Computed band gaps of crystals of space group Imm2

For 10 crystals of space group Imm2 we compute the band gaps with PBEsol in VASP. The table gives the values. Unlike the other columns, the mean atomic mass results from the formula alone.

```
crystal  mean atomic mass (u)  band gap (eV)
RbBr                       83           4.01
NaH                        12           3.83
AlAs                       51           1.24
AgI                       117           1.18
CdTe                      120           0.63
PbTe                      167           0.44
GaAs                       72           0.37
MoBi                      152           0.00
TaTe                      154           0.00
Ir                        192           0.00
```

The band gap and the mean atomic mass tend to run in opposite directions: where the band gap is larger, the mean atomic mass is usually lower. A case that does not fit is the comparison of RbBr (band gap 4.01 eV, mean atomic mass 83 u) with AlAs (band gap 1.24 eV, mean atomic mass 51 u), where the larger band gap is accompanied by a higher mean atomic mass.